### Computed values of outward shift of the neighbours and maximum shift of a host atom for point defects in crystals that contain hafnium

My calculations with rev-vdW-DF2 in VASP gave the outward shift of the neighbours and maximum shift of a host atom of the 19 point defects in crystals that contain hafnium shown in the table.

\begin{tabular}{lrrrr}
\hline
crystal & crystal structure & defect & mean outward shift of neighbours (Å) & max. shift of a host atom (Å) \\
\hline
ZrHfTe2Se2 & P-3m1 & Zr-on-Hf antisite, cell of 24 atoms & 0.02 & 0.017 \\
HfTeSe & P3m1 & Se-on-Te antisite, cell of 27 atoms & -0.03 & 0.039 \\
ZrHf2Se4S2 & P3m1 & Se vacancy (site 4 of 4), cell of 35 atoms & 0.05 & 0.055 \\
HfSnS4 & P-3m1 & Hf vacancy, cell of 23 atoms & -0.01 & 0.063 \\
HfNbTe4 & P-6m2 & Te-on-Nb antisite, cell of 24 atoms & 0.23 & 0.327 \\
ZrHfTeSe3 & P3m1 & Hf-on-Zr antisite, cell of 24 atoms & -0.02 & 0.021 \\
HfSnSe4 & P-3m1 & Se vacancy (next to 3 Sn), cell of 23 atoms & 0.03 & 0.597 \\
Hf3TiS8 & P2/m & S vacancy (site 2 of 3), cell of 23 atoms & 0.35 & 0.370 \\
HfPtSe4 & P-3m1 & Pt-on-Se antisite (next to 3 Hf), cell of 24 atoms & -0.10 & 0.138 \\
HfTiS4 & P-3m1 & S vacancy (next to 3 Hf), cell of 23 atoms & 0.04 & 0.044 \\
HfWS4 & P-6m2 & Hf vacancy, cell of 23 atoms & -0.04 & 1.417 \\
HfWTe2S2 & P-6m2 & Hf vacancy, cell of 23 atoms & -0.06 & 0.567 \\
HfTiSe4 & P-3m1 & Hf vacancy, cell of 23 atoms & -0.03 & 0.036 \\
Hf2Te2SeS & P3m1 & Hf vacancy (3-fold site), cell of 23 atoms & -0.02 & 0.687 \\
Hf3Te3Se2S & P3m1 & Se-on-S antisite, cell of 36 atoms & 0.04 & 0.045 \\
ZrHfSe4 & P-3m1 & Se vacancy (next to 3 Zr), +1.5\% biaxial strain in the (0001) plane, cell of 23 atoms & 0.08 & 0.080 \\
Hf2TiSe6 & C2/m & Ti-on-Hf antisite, cell of 27 atoms & -0.07 & 0.076 \\
HfTaTe2S2 & P3m1 & Ta-on-Te antisite (next to 3 Ta), cell of 24 atoms & -0.24 & 0.271 \\
ZrHfTe2S2 & Pm & S vacancy (next to 2 Hf and 1 Zr), cell of 23 atoms & 0.37 & 0.384 \\
\hline
\end{tabular}

At the top of the range for maximum shift of a host atom is the Hf vacancy in HfWS4 with 1.417 Å, and at the bottom is the Zr-on-Hf antisite in ZrHfTe2Se2 with 0.017 Å. I also checked whether the maximum shift of a host atom depends on the outward shift of the neighbours, but the values in the table show no clear link.